The table below lists the shear modulus, minimum optical phonon frequency and elastic constant C13 of 13 crystals that contain carbon, as I calculated them with PET-OMat-S in UPET.

| crystal | shear modulus (GPa) | min. optical phonon at Γ (cm⁻¹) | C13 (GPa) |
|---|---|---|---|
| Si5SnC6 (P31m) | 158.9 | 189 | 51.82 |
| Ti2NbCN2 (I4mm) | 161.0 | 173 | 133.67 |
| ZrNbCN (P3m1) | 127.3 | 159 | 132.07 |
| TiTaVC3 (P3m1) | 185.4 | 134 | 163.35 |
| Ta2MoCN2 (P-6m2) | 186.6 | 118 | 193.92 |
| ZrNb3C2N2 (P3m1) | 133.7 | 100 | 164.59 |
| Ti3V3Tl2C2 (P-4m2) | 53.8 | 86 | 107.41 |
| BaHfCCl (R3m) | 39.5 | 84 | 26.80 |
| HfTa4W2C7 (R3m) | 184.4 | 61 | 209.61 |
| Zr4AlInC2 (P-6m2) | 77.7 | 59 | 51.96 |
| ScTiInC (P-6m2) | 65.5 | 56 | 33.17 |
| Nb2RuC (P6_3/mmc) | 90.1 | 51 | 159.04 |
| ScRe5Sn2C2 (I4/mmm) | 70.8 | -109 | 128.23 |

The shear modulus tends to grow with the elastic constant C13, with some exceptions. One deviation concerns Nb2RuC and Si5SnC6: with 159.04 GPa against 51.82 GPa, Nb2RuC has the higher elastic constant C13, yet its shear modulus, 90.1 GPa, is lower than the 158.9 GPa of Si5SnC6. In elastic constant C13, Si5SnC6 and Zr4AlInC2 are almost equal, at 51.82 GPa and 51.96 GPa. In shear modulus they are not, at 158.9 GPa and 77.7 GPa. Negative entries in the frequency column are imaginary frequencies written with a minus sign. They show that the structure as listed is not stable.